**Transverse speed of sound, elastic constant C12, longitudinal speed of sound and lattice parameter a of crystals of the Cu3Au type**

The table below lists transverse speed of sound, elastic constant C12, longitudinal speed of sound and lattice parameter a for 8 crystals of the Cu3Au type. All values were calculated with PET-OMat-S in UPET 0.3.1.

```
crystal  transverse speed of sound (km/s)  C12 (GPa)  longitudinal speed of sound (km/s)  a (Å)
ScAl3                                4.47       41.4                               7.367   4.11
MnAl3                                3.94       71.3                               6.913   3.87
YAl3                                 3.90       34.7                               6.327   4.26
Co3Mo                                3.49      185.4                               6.362   3.58
AgMo3                                2.83      179.9                               5.513   3.99
PdIr3                                2.55      224.2                               4.848   3.89
La3Pb                                1.53       32.3                               2.857   5.08
La3In                                1.53       31.2                               2.924   5.07
```

La3Pb comes out with the largest lattice parameter a, 5.08 Å. At the other end is Co3Mo, with 3.58 Å. Lattice parameter a and elastic constant C12 mostly move in opposite directions. Where the lattice parameter a is larger, the elastic constant C12 is usually lower. AgMo3 is one case that doesn't fit. Its lattice parameter a of 3.99 Å is larger than the 3.87 Å of MnAl3. Its elastic constant C12 of 179.9 GPa is higher than the 71.3 GPa of MnAl3. MnAl3 and PdIr3 have nearly the same lattice parameter a, 3.87 Å and 3.89 Å. Their elastic constant C12 differs clearly, 71.3 GPa against 224.2 GPa.